The table gives band gap, ionisation energy and electron affinity for 8 films with (10-10) faces, calculated with PBE+D3(BJ) in CP2K 2026.2.

| crystal | crystal structure | film | band gap (eV) | ionisation energy (eV) | electron affinity (eV) |
|---|---|---|---|---|---|
| LiCl(10-10) | wurtzite | 13.6 Å | 5.837 | 7.6 | 1.8 |
| ZnO(10-10) | wurtzite | 8.4 Å | 1.067 | 5.9 | 4.8 |
| Al4SbAs3(10-10) | – | 14 Å, Sb at the surface | 0.693 | 4.4 | 3.7 |
| CdS(10-10) | wurtzite | 7.1 Å | 1.651 | 5.9 | 4.3 |
| CdSe(10-10) | wurtzite | 7.5 Å | 1.402 | 5.7 | 4.3 |
| Al4As3N(10-10) | – | 14 Å, N at the surface | 0.969 | 4.9 | 3.9 |
| Al4As3P(10-10) | – | 14 Å, P at the surface | 1.640 | 5.7 | 4.1 |
| SnO2(10-10) | P3_121 | 7.6 Å | 1.127 | 6.9 | 5.8 |

LiCl(10-10) has the highest ionisation energy in the table, 7.6 eV. The lowest belongs to Al4SbAs3(10-10), with 4.4 eV. Band gap and ionisation energy tend to rise together in this table. The tendency fails for CdSe(10-10) and ZnO(10-10): band gap 1.402 eV against 1.067 eV, ionisation energy 5.7 eV against 5.9 eV. The crystal with the larger band gap, CdSe(10-10), has the lower ionisation energy. Mean ionisation energy: 5.0 eV for the 3 crystals that contain aluminium, 6.4 eV for the others.